## Calculated ionisation energy, electron affinity and minimum direct gap of single layers

Below are 18 single layers. Their ionisation energy, electron affinity and minimum direct gap were calculated with rSCAN. The program was GPAW. These calculations start from structures relaxed with PBE+D3(BJ).

| crystal | ionisation energy (eV) | electron affinity (eV) | minimum direct gap (eV) |
|---|---|---|---|
| HfSnS4 | 6.9 | 6.30 | 1.39 |
| HfSe2 | 6.7 | 5.53 | 1.57 |
| MoSe2 | 5.6 | 3.93 | 1.62 |
| WSe2 | 5.3 | 3.55 | 1.78 |
| CdCl2 | 8.4 | 3.88 | 4.56 |
| LiCuBr2 | 5.7 | 2.87 | 2.84 |
| MoTeSe | 5.2 | 3.76 | 1.46 |
| MgI2 | 6.7 | 2.48 | 4.72 |
| MoS2 | 6.2 | 4.34 | 1.86 |
| ZrSnS4 | 6.9 | 6.34 | 1.26 |
| YIO | 6.6 | 2.66 | 4.48 |
| PtSnSe4 | 5.8 | 4.80 | 1.45 |
| BeCl2 | 8.0 | 1.56 | 6.92 |
| InSe | 6.3 | 4.34 | 2.07 |
| PtO2 | 7.5 | 5.46 | 2.47 |
| Sb2Te2Se | 5.1 | 4.19 | 1.07 |
| Bi2Se3 | 6.2 | 4.99 | 1.54 |
| PtS2 | 6.7 | 4.72 | 2.14 |

The electron affinity and the minimum direct gap tend to move in opposite directions. There may be exceptions. The tendency does not hold for PtO2 and MoTeSe. The electron affinity of PtO2 is 5.46 eV, that of MoTeSe is 3.76 eV. The minimum direct gap of PtO2 is 2.47 eV, that of MoTeSe is 1.46 eV, so it is larger for PtO2.